**Density of states near the Fermi level, net spin moment per atom and degree of spin polarisation near the Fermi level of crystals that contain manganese**

For 11 crystals that contain manganese, the density of states near the Fermi level, net spin moment per atom and degree of spin polarisation near the Fermi level shown below come from calculations with SCAN, run in VASP. The structures themselves come from an earlier relaxation with PBEsol.

```
crystal,structure,DOS within 0.2 eV of the Fermi level (states/eV per atom),net moment per atom (μB),degree of spin polarisation (%)
Mn2Pt2SnSb,R3m,0.417,1.3,6.2
Mn3WSb4,P2/m,0.455,1.2,9.6
MnCoGe,P6_3/mmc,0.544,1.3,1.5
MnAu2SnS4,I-42m,0.118,0.6,23.7
MnAuP,P-62m,0.582,1.4,21.8
Mn2NCl,P-4m2,0.695,1.6,12.2
BaMn2P2,I4/mmm,0.526,0.7,19.9
Mn2CoNi5,Pmmm,0.472,1.5,25.0
Mn2ZnNi4Ge,C2/m,0.396,1.1,2.9
MnFe2Co,Cmmm,0.636,1.8,1.1
Mn2AlB2,Cmmm,0.295,0.2,49.9
```

Where the density of states near the Fermi level is higher, the net spin moment per atom is mostly larger too. Not every pair fits. With a density of states near the Fermi level of 0.526 states/eV per atom, BaMn2P2 is ahead of Mn2Pt2SnSb at 0.417 states/eV per atom, but its net spin moment per atom of 0.7 μB is smaller than the 1.3 μB of Mn2Pt2SnSb. Mn2NCl tops the list for density of states near the Fermi level with 0.695 states/eV per atom, while MnAu2SnS4 comes last with 0.118 states/eV per atom.